The table below lists elastic constant C12, volume per atom, transverse speed of sound and electron–phonon coupling constant for 7 crystals that contain aluminium. These are calculated values, obtained with PBEsol using the unnamed code.

```
crystal     structure  C12 (GPa)  volume per atom (Å³)  transverse speed of sound (km/s)  electron–phonon coupling λ
HfAlWC          P-6m2         97                  14.4                              3.21                       0.803
ZrAl2W3C2        P3m1         98                  13.9                              3.35                       0.362
LuAl3      Cu3Au type         42                  17.8                              3.43                       0.251
Ta2Al3Ni     P6_3/mmc         81                  14.5                              3.61                       0.130
NbAl5Rh4       P4/mmm        120                  13.8                              3.64                       0.197
V2AlC            R-3m         85                  11.9                              3.90                       0.435
ZrAl3      Cu3Au type         69                  16.9                              4.10                       0.374
```

The volume per atom and the elastic constant C12 broadly run in opposite directions here. A larger volume per atom usually means a lower elastic constant C12, though not in every case. ZrAl2W3C2 and V2AlC are a case where the trend breaks. Although ZrAl2W3C2 has the larger volume per atom, at 13.9 Å³ versus 11.9 Å³, its elastic constant C12 is higher, at 98 GPa versus 85 GPa.